The table lists the density and volume per atom of 15 crystals that contain arsenic, calculated with PBE+D3(BJ) in VASP 6.6.1. The mean atomic mass was not a result of the calculations but followed from the chemical formula.

```
crystal         structure  density (g/cm³)  mean atomic mass (u)  volume per atom (Å³)
PtAsBr               P3m1              8.8                116.64                 21.95
CuIrAs2I2          P2_1/c              8.6                109.90                 21.28
Bi4AsTe4I            C2/m              7.8                154.81                 32.93
Bi4SbAs3Te6Se6         Pm              7.2                121.09                 28.07
BiSb6AsSe12            Pm              6.3                 98.11                 26.02
As2Te2S               R3m              6.0                 87.42                 24.05
AlIn3Sb3As             Pm              5.3                101.46                 31.65
Al2Ga2BiAs3            Pm              5.2                 78.39                 25.00
Ga4SbAs2P            Amm2              5.1                 72.68                 23.65
GaIn3As2P2           Amm2              5.1                 78.25                 25.59
Ga4As3P                Cm              5.0                 66.83                 22.17
B2AsN               P-4m2              4.9                 27.64                  9.45
ZnCoAsCl               Cm              4.6                 58.67                 21.17
Al3B5As8               Pm              4.5                 45.90                 17.12
Ga4AsPN2             Imm2              4.3                 51.60                 19.99
```

- The data showed a general tendency for the volume per atom to be larger where the mean atomic mass was higher.
- The comparison of PtAsBr with GaIn3As2P2 ran counter to this: a mean atomic mass of 116.64 u against 78.25 u came with a volume per atom of 21.95 Å³ against 25.59 Å³, so the volume per atom of PtAsBr was smaller.
- A further exception was found for CuIrAs2I2 and Al2Ga2BiAs3: CuIrAs2I2 had the higher mean atomic mass (109.90 u against 78.39 u), yet its volume per atom of 21.28 Å³ was smaller than the 25.00 Å³ of Al2Ga2BiAs3.
- For the 4 crystals that contain bismuth, the mean volume per atom came to 28.00 Å³. For the remaining crystals it came to 21.64 Å³.
- The volume per atom ranged from 9.45 Å³ for B2AsN to 32.93 Å³ for Bi4AsTe4I.